# Crystals of space group C2/c: density and formation energy

The table covers 18 crystals of space group C2/c. Each row gives density and formation energy as calculated with LDA, using SIESTA.

```
crystal   density (g/cm³)  formation energy (eV/atom)
ZrH4                  0.3                        0.65
Mg3ZnO4               4.6                       −2.81
Ca2In2O5              5.4                       −2.46
Ge3TeSe2              6.1                       −0.21
ZrTi2N3               6.3                       −2.37
Sn3TeSe2              6.4                       −0.42
SbO2                  6.9                       −1.51
Cd2HgF6               7.8                       −2.28
YTaO4                 7.9                       −3.85
Pb2SeS                8.2                       −0.67
Pb3TeSe2              8.5                       −0.51
AuSb4                 8.6                        0.10
HfTi2N3               8.8                       −2.40
TiTaNbN3             10.1                       −1.90
LiAgPtH2             10.1                       −0.31
ZrTaNbN3             10.4                       −1.87
ZrTa2C3              12.0                       −0.85
Pd3Ir                15.2                        0.07
```

Sorting by formation energy does not bring the density into any clear order in this set. The density ranges from 0.3 g/cm³ for ZrH4 up to 15.2 g/cm³ for Pd3Ir.